## Mean nearest-neighbour distance and surface energy of films with (11-20) faces that contain tin

The table below lists mean nearest-neighbour distance and surface energy for 8 films with (11-20) faces that contain tin, calculated with PET-OMat-S in UPET 0.3.1.

```json
[
  {"crystal": "SiSnC2(11-20)", "crystal structure": "P6_3mc", "film": "5.0 Å", "mean nearest-neighbour distance (Å)": 1.8476, "surface energy (J/m²)": 1.7},
  {"crystal": "CdSnSb2(11-20)", "crystal structure": "R3m", "film": "4.7 Å", "mean nearest-neighbour distance (Å)": 2.7925, "surface energy (J/m²)": 0.3},
  {"crystal": "NaSnP(11-20)", "crystal structure": "P6_3mc", "film": "9.8 Å", "mean nearest-neighbour distance (Å)": 2.6827, "surface energy (J/m²)": 0.5},
  {"crystal": "InNiAuSn(11-20)", "crystal structure": "P3m1", "film": "4.1 Å", "mean nearest-neighbour distance (Å)": 2.5648, "surface energy (J/m²)": 0.7},
  {"crystal": "AuSnBi(11-20)", "crystal structure": "P3m1", "film": "10.5 Å", "mean nearest-neighbour distance (Å)": 2.8506, "surface energy (J/m²)": 0.4},
  {"crystal": "AuPdSn2(11-20)", "crystal structure": "P-3m1", "film": "4.2 Å", "mean nearest-neighbour distance (Å)": 2.7086, "surface energy (J/m²)": 0.6},
  {"crystal": "Mg2PtSn(11-20)", "crystal structure": "P6_3/mmc", "film": "11.5 Å", "mean nearest-neighbour distance (Å)": 2.7050, "surface energy (J/m²)": 0.8},
  {"crystal": "AuPd2Sn2(11-20)", "crystal structure": "P3m1", "film": "6.7 Å", "mean nearest-neighbour distance (Å)": 2.7280, "surface energy (J/m²)": 0.7}
]
```

Among these crystals the surface energy is highest for SiSnC2(11-20) (1.7 J/m²) and lowest for CdSnSb2(11-20) (0.3 J/m²). The data indicate that a smaller mean nearest-neighbour distance is usually found alongside a higher surface energy. Against the tendency, AuPd2Sn2(11-20) shows a higher surface energy than NaSnP(11-20) (0.7 J/m² against 0.5 J/m²) together with a larger mean nearest-neighbour distance (2.7280 Å against 2.6827 Å).